This entry collects 14 crystals that contain oxygen. For each one I list the volume per atom and band gap, calculated in Quantum ESPRESSO 7.5 at the PBE level.

| crystal | volume per atom (Å³) | band gap (eV) |
|---|---|---|
| TiCO4 (I4_1/amd) | 8.622 | 2.118 |
| HfTi2MoO8 (P422) | 10.289 | 0.000 |
| Ba2SrTi4PbO12 (Cm) | 13.055 | 2.371 |
| Ba2ZrNbO6 (P4/mmm) | 14.605 | 0.000 |
| MgCd3O4 (P-43m) | 15.685 | 0.446 |
| CaMnO3 (Pnma) | 10.609 | 0.541 |
| ZrHfGeSnO6 (R3m) | 14.775 | 3.202 |
| CaIrSO2 (P4/mmm) | 15.604 | 0.000 |
| Al2TeO6 (P-42_1m) | 10.334 | 0.000 |
| NaRhO2 (Fd-3m) | 11.165 | 1.264 |
| TiSnPb2O6 (Fm-3m) | 13.236 | 2.557 |
| TaO2 (rutile) | 11.980 | 0.000 |
| BaCaYAsO6 (F-43m) | 13.625 | 3.505 |
| MgZn3O4 (I-42m) | 12.282 | 1.315 |

For Ba2ZrNbO6 and ZrHfGeSnO6 the volume per atom is almost the same (14.605 Å³, 14.775 Å³). The band gap is not: 0.000 eV for Ba2ZrNbO6, 3.202 eV for ZrHfGeSnO6. The band gap does not follow the volume per atom in any obvious way here.